**Calculated volume per atom and formation energy of crystals of space group P6_322**

Here you find 7 crystals of space group P6_322 with their volume per atom and formation energy, all calculated with MACE-MPA-0 using MACE.

| crystal | volume per atom (Å³) | formation energy (eV/atom) |
|---|---|---|
| Co3N | 9.42 | 0.0365 |
| V3N | 11.71 | -0.6848 |
| ReO3 | 11.97 | -1.6921 |
| Al5Mo | 15.17 | -0.2452 |
| MgNi2Te3 | 21.25 | -0.2525 |
| Zr3C | 18.84 | -0.4166 |
| SiO2 | 16.26 | -2.9783 |

The largest volume per atom in the table belongs to MgNi2Te3 (21.25 Å³), the smallest to Co3N (9.42 Å³). Among these crystals, knowing the formation energy tells me little about the volume per atom.